Crystals of space group R3m: mean nearest-neighbour distance, effective electron mass and minimum direct gap

The table collects r2SCAN results from VASP for the mean nearest-neighbour distance, effective electron mass and minimum direct gap of 13 crystals of space group R3m. The mean atomic mass is fixed by the formula and needs no calculation.

| crystal | mean nearest-neighbour distance (Å) | mean atomic mass (u) | electron mass (mₑ) | minimum direct gap (eV) |
|---|---|---|---|---|
| ZnInSbTe | 2.6901 | 107.39 | 0.059 | 0.62 |
| Ga5As4P | 2.4220 | 67.93 | 0.072 | 1.13 |
| In4CdP4Se | 2.5539 | 77.46 | 0.074 | 0.87 |
| Zn2Cd3Se5 | 2.5449 | 86.28 | 0.103 | 1.12 |
| InAlN2 | 1.9489 | 42.45 | 0.163 | 1.24 |
| ZnGaIn3CdO8 | 2.0663 | 51.43 | 0.209 | 1.78 |
| CdGeTeS | 2.6881 | 86.17 | 0.234 | 0.93 |
| GeSnTeSe | 2.8289 | 99.48 | 0.243 | 0.57 |
| ZnPbS2 | 2.4588 | 84.17 | 0.326 | 2.08 |
| GaAsO3 | 1.8338 | 38.53 | 0.374 | 4.10 |
| Al3B4N7 | 1.6187 | 15.87 | 0.421 | 4.66 |
| Tl3AsS3 | 2.5958 | 112.03 | 0.432 | 1.40 |
| ScH3C3O6 | 1.2583 | 13.85 | 1.204 | 4.02 |

In most cases, the crystal with the larger mean nearest-neighbour distance has the smaller minimum direct gap. The tendency does not hold for ZnPbS2 and InAlN2. With a mean nearest-neighbour distance of 2.4588 Å, ZnPbS2 exceeds InAlN2 (1.9489 Å) in this respect, but its minimum direct gap of 2.08 eV is larger than that of InAlN2, which is 1.24 eV. Tl3AsS3 and Ga5As4P form a further counterexample. Although Tl3AsS3 has the larger mean nearest-neighbour distance (2.5958 Å versus 2.4220 Å), it has a larger minimum direct gap, with 1.40 eV against 1.13 eV for Ga5As4P. With 4.66 eV, Al3B4N7 tops the table in minimum direct gap, and GeSnTeSe comes last with 0.57 eV. Averaged over the 3 crystals that contain oxygen, the minimum direct gap is 3.30 eV, compared with 1.46 eV for the rest.